The table gives calculated volume per atom and formation energy for 10 crystals that contain palladium. The calculations were done in GPAW at the LDA level. The mean atomic mass in the table is not a calculated result, since it follows directly from the formula.

```
crystal      structure  volume per atom (Å³)  formation energy (eV/atom)  mean atomic mass (u)
Mn4Hg3Pd         Im-3m                  15.4                        0.37                 116.0
InAu2Pd           P3m1                  17.1                       -0.12                 153.8
AuPd2Bi        Heusler                  17.3                       -0.20                 154.7
Mn3Pd3Si2Ge        P-6                  13.4                       -0.30                  68.1
MnPdSi           P-62m                  13.2                       -0.35                  63.1
PdPtAs4         P2_1/c                  17.5                       -0.46                 100.2
CoPdSiGe        Pmn2_1                  13.3                       -0.49                  66.5
PdPt3Si3Ge          Pm                  14.9                       -0.65                 106.1
PdIrSi2         Pmc2_1                  14.1                       -0.70                  88.7
HfPdSi            Pnma                  15.4                       -1.03                 104.3
```

Of all the crystals in the table, PdPtAs4 has the largest volume per atom (17.5 Å³) and MnPdSi the smallest (13.2 Å³). Most of the time, the crystals whose mean atomic mass is higher are also the ones whose volume per atom is larger. Mn4Hg3Pd and PdPtAs4 depart from this pattern. The mean atomic mass is higher for Mn4Hg3Pd (116.0 u) than for PdPtAs4 (100.2 u), yet the volume per atom of Mn4Hg3Pd, at 15.4 Å³, is smaller than the 17.5 Å³ found for PdPtAs4. On average, the volume per atom is 14.1 Å³ for the 6 crystals that contain silicon and 16.8 Å³ for the rest.